### Calculated Young's modulus and minimum optical phonon frequency of crystals of space group P-3m1 that contain carbon

The table below lists the Young's modulus and minimum optical phonon frequency of 11 crystals of space group P-3m1 that contain carbon, all calculated with PBEsol in VASP 6.6.1.

| crystal | Young's modulus (GPa) | min. optical phonon at Γ (cm⁻¹) |
|---|---|---|
| Cs2PdC2 | 34.79 | 26 |
| Rb2PtC2 | 46.71 | 37 |
| Na2PdC2 | 56.46 | 87 |
| Zr2Hf2CN3 | 405.26 | 101 |
| ZrHf2C3 | 439.26 | 123 |
| Zr3C2N | 440.02 | 144 |
| Hf3C2N | 486.93 | 106 |
| Ti3CN2 | 497.54 | 182 |
| Ti3C2N | 500.84 | 193 |
| VMoC2 | 502.35 | 198 |
| WMoC2 | 601.09 | 194 |

- On the whole, the minimum optical phonon frequency rises along with the Young's modulus: where the Young's modulus is higher, the minimum optical phonon frequency is usually higher too.
- Not every pair follows the trend. Compare Hf3C2N and ZrHf2C3: the Young's modulus is 486.93 GPa for Hf3C2N and 439.26 GPa for ZrHf2C3, while the minimum optical phonon frequency is 106 cm⁻¹ and 123 cm⁻¹, so here the minimum optical phonon frequency is lower for the crystal whose Young's modulus is higher.
- The 5 crystals that contain nitrogen have a mean Young's modulus of 466.12 GPa, while the others average 280.11 GPa.
- Of all the crystals here, WMoC2 has the highest Young's modulus (601.09 GPa), while Cs2PdC2 has the lowest (34.79 GPa).
- Consider the series Ti3C2N 500.84 GPa, Zr3C2N 440.02 GPa, Hf3C2N 486.93 GPa, in which a single element is replaced by the next one down its group. The Young's modulus goes up at some steps and down at others.